Here are 10 crystals of space group P4/mmm with their density and volume per atom, calculated with r2SCAN using VASP. Only the mean atomic mass is not a result of the calculations, since it follows from the formula.

| crystal | density (g/cm³) | volume per atom (Å³) | mean atomic mass (u) |
|---|---|---|---|
| CaSnPb2 | 8.3 | 28.839 | 143.3 |
| LaLuN2 | 8.8 | 16.084 | 85.5 |
| Ti2NbRu3 | 9.2 | 14.875 | 82.0 |
| Ta2Al5Ru | 8.0 | 15.511 | 74.7 |
| BiCl2F | 3.8 | 32.886 | 74.7 |
| Y2Ga8Cu | 6.6 | 18.351 | 72.6 |
| LiGa2Pd | 7.4 | 14.273 | 63.2 |
| WSO2 | 6.0 | 17.041 | 62.0 |
| CsNb2BiO7 | 6.2 | 15.613 | 58.2 |
| AlGa | 4.9 | 16.492 | 48.4 |

Broadly speaking, a crystal with a higher density also has a higher mean atomic mass, but the pattern is not strict. CsNb2BiO7 doesn't follow this. Its density is higher than that of BiCl2F (6.2 g/cm³ against 3.8 g/cm³), yet its mean atomic mass, 58.2 u, is lower than the 74.7 u of BiCl2F. BiCl2F has the heavier atoms, yet it is less dense than CsNb2BiO7. The reason is that its atoms take up more room, 32.886 Å³ per atom against 15.613 Å³, and density is mean atomic mass divided by volume per atom. Likewise, Ti2NbRu3 has a higher density than CaSnPb2, 9.2 g/cm³ against 8.3 g/cm³, but a lower mean atomic mass, 82.0 u against 143.3 u. Although its atoms are heavier, CaSnPb2 comes out less dense than Ti2NbRu3. Its volume per atom is 28.839 Å³, compared with 14.875 Å³ for Ti2NbRu3, and that larger volume outweighs the extra mass. The highest density belongs to Ti2NbRu3 (9.2 g/cm³), while BiCl2F has the lowest (3.8 g/cm³).